Calculated density, band gap and volume per atom for crystals of space group I-42m

For 11 crystals of space group I-42m, we calculated the density, band gap and volume per atom with PBEsol in Quantum ESPRESSO, and the results are collected below.

| crystal | density (g/cm³) | band gap (eV) | volume per atom (Å³) |
|---|---|---|---|
| LaYSc2O6 | 5.5 | 3.264 | 12.5 |
| ZrAl2PbO6 | 7.2 | 1.948 | 10.3 |
| Al4CSN2 | 3.0 | 0.783 | 12.6 |
| Al3GaSb4 | 4.6 | 0.781 | 28.9 |
| AlGa2InAs4 | 5.0 | 0.471 | 24.0 |
| NiSi3P4 | 3.2 | 0.265 | 17.2 |
| CdAg2SiTe4 | 5.9 | 0.210 | 30.7 |
| Hg4Te3S | 7.8 | 0.000 | 32.2 |
| CdCu2SnS4 | 4.9 | 0.000 | 20.7 |
| CdCu2SnSe4 | 5.8 | 0.000 | 24.0 |
| CdCu2SnTe4 | 6.1 | 0.000 | 29.5 |

Broadly speaking, crystals whose volume per atom is larger mostly have a smaller band gap. One exception is Al3GaSb4 against CdCu2SnS4: Al3GaSb4 has the larger volume per atom (28.9 Å³ against 20.7 Å³), yet its band gap is larger, at 0.781 eV compared with 0.000 eV. LaYSc2O6 and Al4CSN2 have almost the same volume per atom (12.5 Å³ and 12.6 Å³), but their band gap differs clearly: 3.264 eV against 0.783 eV.